### Crystals of three elements: computed density and volume per atom

Using VASP 6.6.1 at the vdW-DF-cx level, we obtain the density and volume per atom of 8 crystals of three elements, listed in the table. The mean atomic mass does not come from the calculations. It follows from the formula.

| crystal | structure | mean atomic mass (u) | density (g/cm³) | volume per atom (Å³) |
|---|---|---|---|---|
| ZrSeS | P3m1 | 67 | 4.80 | 23.323 |
| CrAuTe2 | P-3m1 | 126 | 9.15 | 22.865 |
| Zn2TeSe | P4/mmm | 84 | 6.69 | 20.938 |
| NbWSe4 | P-6m2 | 99 | 7.89 | 20.790 |
| WSeS | P-6m2 | 98 | 8.64 | 18.898 |
| ZrGeO3 | cubic perovskite | 42 | 5.10 | 13.795 |
| GeSnO3 | cubic perovskite | 48 | 6.13 | 12.975 |
| NbVC | P3m1 | 52 | 6.96 | 12.403 |

CrAuTe2 gives the highest density, 9.15 g/cm³. At the other end, ZrSeS gives 4.80 g/cm³. The mean atomic mass and the density tend to move together: where the mean atomic mass is higher, the density is usually higher too. A comparison of ZrSeS and GeSnO3 runs against this tendency. ZrSeS has the higher mean atomic mass of the two (67 u against 48 u), while its density (4.80 g/cm³) is lower than that of GeSnO3 (6.13 g/cm³). Density is mean atomic mass over volume per atom. The atoms of ZrSeS are heavier than those of GeSnO3, but they also take up more room, 23.323 Å³ against 12.975 Å³. This larger volume makes ZrSeS the less dense crystal.